Point defects in crystals that contain selenium compared by distance to the site's neighbours and change in volume per atom

The table collects r2SCAN+rVV10 results from the unnamed code for the distance to the site's neighbours and change in volume per atom of 9 point defects in crystals that contain selenium.

\begin{tabular}{lrrrr}
\hline
crystal & crystal structure & defect & mean distance to neighbours (Å) & change in volume (\%) \\
\hline
TaW3Se4S4 & P3m1 & Al-doped, cell of 36 atoms & 2.5602 & 0.89 \\
BaScCuSe3 & Cmcm & 25\% Pb & 2.8006 & 5.17 \\
InSe & P6\_3/mmc & 6.25\% Pb & 2.8519 & 1.64 \\
PdSeS & P2\_1/c & As-doped, cell of 24 atoms & 2.3912 & -3.99 \\
SnSe2 & CdI2 type & Cu-doped, cell of 27 atoms & 2.5471 & -1.86 \\
ZnSe & zinc blende & Fe-doped, cell of 54 atoms & 2.4391 & 0.02 \\
PbSe & rock salt & Mo-doped, cell of 32 atoms & 2.7217 & -1.72 \\
Mo4Te4Se3S & P3m1 & Ta-doped, cell of 48 atoms & 2.7537 & 0.49 \\
MoSe2 & P6\_3/mmc & Pt-doped, cell of 24 atoms & 2.5505 & 1.80 \\
\hline
\end{tabular}

The change in volume per atom mostly increases along with the distance to the site's neighbours: a larger distance to the site's neighbours usually comes with a larger change in volume per atom. Ta-doped Mo4Te4Se3S departs from this trend: its distance to the site's neighbours is larger than that of Pt-doped MoSe2 (2.7537 Å against 2.5505 Å), yet its change in volume per atom is smaller (0.49 % against 1.80 %). InSe with 6.25% Pb has the largest distance to the site's neighbours in the table (2.8519 Å), and As-doped PdSeS has the smallest distance to the site's neighbours (2.3912 Å).